The following table contains the volume per atom and elastic constant C44 of 9 crystals of three elements. These values were obtained by calculation with PBEsol, run in VASP.

| crystal | volume per atom (Å³) | C44 (GPa) |
|---|---|---|
| InAgI2 (I4/mcm) | 31.28 | 8.77 |
| Tl2PtCl6 (Fm-3m) | 25.24 | 11.33 |
| CsSrF3 (cubic perovskite) | 21.36 | 13.33 |
| BaZn2P2 (I4/mmm) | 20.63 | 26.31 |
| SrCa2Te3 (P-3m1) | 32.84 | 31.75 |
| NaYO2 (R-3m) | 13.66 | 35.54 |
| InNiAu2 (I-4m2) | 16.08 | 37.94 |
| HfNb2N3 (I4/mmm) | 10.83 | 70.95 |
| Zn2RhRu (Heusler) | 13.24 | 128.61 |

The highest elastic constant C44 in the table was that of Zn2RhRu (128.61 GPa), and the lowest was that of InAgI2 (8.77 GPa). The elastic constant C44 and the volume per atom generally moved in opposite directions: a higher elastic constant C44 mostly went with a smaller volume per atom. One exception was SrCa2Te3, whose elastic constant C44 of 31.75 GPa was higher than the 11.33 GPa of Tl2PtCl6, while its volume per atom, 32.84 Å³, was larger than that of Tl2PtCl6, 25.24 Å³.